Using optB86b-vdW in VASP, I worked out the density and band gap for 7 crystals that contain sulfur, and these calculated values make up the table below.

```
crystal              density (g/cm³)  band gap (eV)
Al2CS (R3m)                     2.62            0.9
GeS (R3m)                       4.29            0.4
Sb4Te3S3 (C2/m)                 5.51            0.0
TaW2MoS8 (Pmm2)                 6.83            0.0
Zn2AlAgSe2S2 (Fmm2)             4.58            1.4
NbWS4 (P-6m2)                   6.01            0.0
NiS (R3m)                       5.53            0.0
```

There is a general tendency for the band gap to be smaller where the density is higher. Zn2AlAgSe2S2 and Al2CS are a case where the tendency fails, since Zn2AlAgSe2S2 has the higher density (4.58 g/cm³ compared with 2.62 g/cm³) but a band gap that is larger (1.4 eV compared with 0.9 eV). Of the crystals in the table, TaW2MoS8 has the highest density (6.83 g/cm³) and Al2CS has the lowest density (2.62 g/cm³).